The table lists distance to the site's neighbours and density of states near the Fermi level for 9 point defects in crystals that contain nickel, calculated with revTPSS in VASP 6.6.1.

```
crystal,crystal structure,defect,mean distance to neighbours (Å),DOS within 0.4 eV of the Fermi level (states/eV per atom)
TlNi2Se2,I4/mmm,"S-doped, cell of 25 atoms",2.21,0.97
Co3NiSi8,Pmmm,"Cu-doped, cell of 24 atoms",2.36,0.19
ScNi2,cubic Laves,25% Cu,2.41,0.64
Ni2Si,Pnma,25% Al,2.44,0.42
Ni7Pt,Fm-3m,14.3% Au,2.56,1.35
GaNi,CsCl type,"In-doped, cell of 32 atoms",2.59,0.44
Ni3PtSi4,R3,25% Al,2.63,0.28
NiBi,NiAs type,25% Sb,2.64,0.61
In6Ni5Ag,Pmmm,16.7% Cd,2.67,0.54
```

Of all the entries, In6Ni5Ag with 16.7% Cd reaches the largest distance to the site's neighbours and S-doped TlNi2Se2 the smallest, with 2.67 Å and 2.21 Å respectively. In this table, distance to the site's neighbours and density of states near the Fermi level show no clear relation to each other.